For 16 films with (001) faces we calculated the work function and maximum atomic spin moment with PBEsol in VASP, and the results are gathered in the table below.

```json
[
  {"crystal": "Sr2CrO4(001)", "crystal structure": "I4/mmm", "film": "18.8 Å", "work function (eV)": 2.5, "max. spin moment of an atom (μB)": 1.76},
  {"crystal": "Nb2CrCN2(001)", "crystal structure": "Immm", "film": "9.2 Å", "work function (eV)": 3.5, "max. spin moment of an atom (μB)": 2.18},
  {"crystal": "Mn2CoO3(001)", "crystal structure": "Immm", "film": "17.8 Å", "work function (eV)": 3.8, "max. spin moment of an atom (μB)": 4.20},
  {"crystal": "Fe2CoO3(001)", "crystal structure": "–", "film": "13 Å, Fe at the surface", "work function (eV)": 4.0, "max. spin moment of an atom (μB)": 3.64},
  {"crystal": "Co3AgPd(001)", "crystal structure": "–", "film": "8 Å, Ag at the surface", "work function (eV)": 4.3, "max. spin moment of an atom (μB)": 1.85},
  {"crystal": "Fe3CoNi(001)", "crystal structure": "–", "film": "13 Å, Co at the surface", "work function (eV)": 4.3, "max. spin moment of an atom (μB)": 2.54},
  {"crystal": "Fe2Ni(001)", "crystal structure": "Cmcm", "film": "8.5 Å", "work function (eV)": 4.5, "max. spin moment of an atom (μB)": 2.92},
  {"crystal": "Co4Ni(001)", "crystal structure": "Immm", "film": "6.1 Å", "work function (eV)": 4.6, "max. spin moment of an atom (μB)": 1.79},
  {"crystal": "Al4FeCo(001)", "crystal structure": "–", "film": "13 Å, Fe at the surface", "work function (eV)": 4.7, "max. spin moment of an atom (μB)": 2.29},
  {"crystal": "Co(001)", "crystal structure": "fcc", "film": "3.5 Å", "work function (eV)": 4.7, "max. spin moment of an atom (μB)": 1.74},
  {"crystal": "AlCo2Cu(001)", "crystal structure": "–", "film": "8 Å, Al at the surface", "work function (eV)": 4.8, "max. spin moment of an atom (μB)": 1.36},
  {"crystal": "CoCu2(001)", "crystal structure": "I4/mmm", "film": "5.5 Å", "work function (eV)": 4.8, "max. spin moment of an atom (μB)": 1.60},
  {"crystal": "YCrO4(001)", "crystal structure": "I4_1/a", "film": "5.6 Å", "work function (eV)": 4.9, "max. spin moment of an atom (μB)": 0.90},
  {"crystal": "Fe3CoB4(001)", "crystal structure": "–", "film": "8 Å, Co at the surface", "work function (eV)": 5.1, "max. spin moment of an atom (μB)": 1.74},
  {"crystal": "NiPd3(001)", "crystal structure": "C2/c", "film": "4.4 Å", "work function (eV)": 5.3, "max. spin moment of an atom (μB)": 1.01},
  {"crystal": "LiCu2F5(001)", "crystal structure": "Cmcm", "film": "14.6 Å", "work function (eV)": 7.4, "max. spin moment of an atom (μB)": 0.73}
]
```

Of all the crystals in the table, Mn2CoO3(001) has the largest maximum atomic spin moment at 4.20 μB, while LiCu2F5(001) has the smallest at 0.73 μB. The work function and the maximum atomic spin moment broadly move in opposite directions here, with a larger work function typically paired with a smaller maximum atomic spin moment. Fe2Ni(001) and Sr2CrO4(001) break the pattern: Fe2Ni(001) has the larger work function of the two (4.5 eV versus 2.5 eV), and still its maximum atomic spin moment (2.92 μB) is larger than that of Sr2CrO4(001) (1.76 μB).